Listed below are the Poisson's ratio, formation energy, maximum zone-centre phonon frequency without LO shift and shear modulus of 11 crystals of space group R-3m that contain nitrogen, as obtained from calculations at the MACE-MPA-0 level with MACE 0.3.16.

```
crystal     Poisson's ratio  formation energy (eV/atom)  max. phonon at Γ, no LO shift (cm⁻¹)  shear modulus (GPa)
YSc4N5               0.1755                      -1.883                                628.27                  150
Hf4NbN5              0.3084                      -1.667                                466.85                  123
Ti4AlN5              0.2417                      -1.633                                712.48                  149
Sc2Hf2InN5           0.3106                      -1.520                                595.44                   61
Y3AlN4               0.2903                      -1.465                                578.95                   84
TiTaN2               0.3338                      -1.395                                499.20                  101
Y4GaN5               0.3136                      -1.349                                555.32                   66
ZrMoN2               0.3599                      -0.900                                430.34                   69
NbCrN2               0.3644                      -0.674                                480.77                   82
Zr2W3N5              0.3966                      -0.670                                519.09                   50
CrMoN2               0.3237                      -0.287                                486.04                   88
```

- Crystals with a higher Poisson's ratio tend to have a lower shear modulus, although the trend is not without exceptions.
- One departure from the trend concerns TiTaN2 and Sc2Hf2InN5. With 0.3338 against 0.3106, TiTaN2 has the higher Poisson's ratio, but its shear modulus (101 GPa) is higher than that of Sc2Hf2InN5 (61 GPa).
- A further exception concerns NbCrN2 and Y4GaN5: NbCrN2 has the higher Poisson's ratio (0.3644 against 0.3136), yet its shear modulus is higher than that of Y4GaN5 (82 GPa against 66 GPa).
- The shear modulus ranges from 50 GPa for Zr2W3N5 to 150 GPa for YSc4N5.
- For Hf4NbN5 the Poisson's ratio is 0.3084, for Y4GaN5 it is 0.3136, practically the same. Their shear modulus, however, is 123 GPa and 66 GPa respectively.